**Mean nearest-neighbour distance and surface energy of films with (11-20) faces**

Using MACE-MPA-0 in MACE 0.3.16, the mean nearest-neighbour distance and surface energy were calculated for 11 films with (11-20) faces, and the results are tabulated below.

```
crystal            crystal structure    film  mean nearest-neighbour distance (Å)  surface energy (J/m²)
CoRh(11-20)                     R-3m   5.2 Å                               2.4959                    2.2
AlN(11-20)                  wurtzite   7.8 Å                               1.8559                    2.1
VSiC2(11-20)                    P3m1   6.2 Å                               1.8491                    2.1
CoNiAs2(11-20)                 P-3m1   7.2 Å                               2.3291                    1.1
Al3CuAg(11-20)                  P3m1   6.3 Å                               2.5499                    0.8
CaSi2(11-20)               CdI2 type  11.6 Å                               2.5965                    0.8
Ga4InAs5(11-20)                  R3m   8.3 Å                               2.4869                    0.5
Sn2Pb3Se4S(11-20)                R3m   6.4 Å                               2.7478                    0.3
In3Sb2As(11-20)                 P3m1   4.5 Å                               2.7285                    0.3
Bi(11-20)                       R-3m  11.5 Å                               3.0360                    0.3
Cd2AsCl(11-20)                  P3m1   6.7 Å                               2.6016                    0.1
```

As a tendency, a larger mean nearest-neighbour distance goes with a lower surface energy. For CoRh(11-20) and CoNiAs2(11-20) the order is different: CoRh(11-20) has the larger mean nearest-neighbour distance (2.4959 Å versus 2.3291 Å), while its surface energy (2.2 J/m²) is higher than that of CoNiAs2(11-20) (1.1 J/m²).

Sn2Pb3Se4S(11-20) and Cd2AsCl(11-20) also run against the tendency. The mean nearest-neighbour distance of Sn2Pb3Se4S(11-20) is larger (2.7478 Å versus 2.6016 Å), but its surface energy is higher than that of Cd2AsCl(11-20) (0.3 J/m² versus 0.1 J/m²). The highest surface energy belongs to CoRh(11-20) and the lowest surface energy to Cd2AsCl(11-20).